For 11 crystals that contain platinum, the volume per atom and density were calculated with MACE-MPA-0 in MACE. The values are collected in the following table. The mean atomic mass follows from the chemical formula, so it does not depend on the calculations.

| crystal | volume per atom (Å³) | density (g/cm³) | mean atomic mass (u) |
|---|---|---|---|
| NiPt2 (fluorite) | 16.026 | 15.50 | 149.6 |
| Co2Ni2Pt3Ru (P4mm) | 13.184 | 14.51 | 115.2 |
| Co3Pt2 (C2/m) | 13.083 | 14.39 | 113.4 |
| Co4PdPt2Ir (P2/m) | 13.461 | 14.26 | 115.6 |
| MnCoPd3Pt3 (Pmm2) | 14.977 | 14.11 | 127.3 |
| LuPtBi (half-Heusler) | 24.410 | 13.13 | 193.0 |
| Ni3PtPb4 (R3m) | 19.876 | 12.53 | 150.0 |
| PdPtSi2 (Pmc2_1) | 14.983 | 9.91 | 89.4 |
| Fe6Co6NiPt (P4mm) | 11.933 | 9.37 | 67.3 |
| V6PdPt (Pm-3) | 13.847 | 9.10 | 75.9 |
| Cs2Pt (P6_3/mmc) | 42.075 | 6.06 | 153.6 |

Crystals with a larger volume per atom tend to have a higher mean atomic mass as well. The trend does not hold for PdPtSi2 and Co4PdPt2Ir. Although the volume per atom of PdPtSi2 is larger, at 14.983 Å³ compared with 13.461 Å³, its mean atomic mass is lower: 89.4 u against 115.6 u.

With 42.075 Å³, the volume per atom of Cs2Pt is the largest in the table. That of Fe6Co6NiPt, 11.933 Å³, is the smallest. Splitting the table by whether the crystals contain cobalt gives a mean volume per atom of 13.328 Å³ for those 5 and 21.870 Å³ for the rest.